For 9 crystals of space group P3m1, the effective hole mass and volume per atom were calculated with r2SCAN using GPAW 26.7.0, and the results are collected in the following table.

```
crystal    hole mass (mₑ)  volume per atom (Å³)
ZnSe                0.293                22.556
BaTiTe3             0.801                34.041
ZnS                 0.419                19.411
ZnCd2HgS4           0.360                24.034
ZnTe                0.240                28.258
CaGaGeH             0.268                17.586
HfSi2GeO8           1.741                20.980
ZnHg2S3             0.171                23.835
BaTiS3              0.956                23.866
```

Among the crystals in the table, HfSi2GeO8 has the largest effective hole mass, at 1.741 mₑ, and ZnHg2S3 the smallest, at 0.171 mₑ. In this table, the volume per atom and the effective hole mass show no clear relation to each other. Although ZnHg2S3 and BaTiS3 are almost equal in volume per atom, at 23.835 Å³ and 23.866 Å³, their effective hole mass differs markedly: 0.171 mₑ against 0.956 mₑ.